This table lists the mean nearest-neighbour distance, effective electron mass, band gap and formation energy of 14 crystals that contain strontium, calculated with LDA in SIESTA 5.4.2.

| crystal | mean nearest-neighbour distance (Å) | electron mass (mₑ) | band gap (eV) | formation energy (eV/atom) |
|---|---|---|---|---|
| Ba3SrF8 (Pm-3m) | 2.53 | 0.56 | 6.409 | −4.322 |
| SrCaZr2O6 (I-42m) | 2.15 | 0.91 | 3.733 | −3.779 |
| BaSrHf2O6 (P4/mmm) | 2.20 | 0.44 | 3.545 | −3.955 |
| SrMoO4 (I4_1/a) | 1.90 | 2.38 | 3.502 | −2.920 |
| Sr2HfSnO6 (P4/m) | 2.15 | 0.45 | 3.354 | −3.266 |
| Ba3SrTa2O9 (P-3m1) | 2.16 | 0.67 | 3.311 | −3.513 |
| SrZrO3 (cubic perovskite) | 2.22 | 0.46 | 3.227 | −3.826 |
| SrCaO2 (Pnma) | 2.31 | 0.83 | 3.122 | −3.284 |
| SrCN2 (R-3m) | 1.58 | 0.55 | 3.096 | −1.135 |
| BaSrScTaO6 (F-43m) | 2.15 | 0.51 | 3.046 | −3.728 |
| SrSb2O6 (P-31m) | 2.08 | 0.38 | 2.597 | −2.094 |
| Sr3SeS2 (P-3m1) | 2.99 | 0.36 | 2.108 | −2.399 |
| SrPbSe2 (R-3m) | 3.06 | 0.20 | 1.440 | −1.407 |
| NaSrP (P-62m) | 2.95 | 0.25 | 1.222 | −0.927 |

Within the table, the effective electron mass is largest for SrMoO4, at 2.38 mₑ, and smallest for SrPbSe2, at 0.20 mₑ. The band gap and the effective electron mass broadly increase together: where the band gap is larger, the effective electron mass is usually larger. BaSrHf2O6 and SrCaO2 run against the tendency: with a band gap of 3.545 eV against 3.122 eV, BaSrHf2O6 has the larger band gap, whereas its effective electron mass, 0.44 mₑ against 0.83 mₑ, is smaller. A similar band gap does not imply a similar effective electron mass: BaSrHf2O6 (3.545 eV, 0.44 mₑ) and SrMoO4 (3.502 eV, 2.38 mₑ) are an example. It should be kept in mind that LDA generally gives band gaps below the measured ones.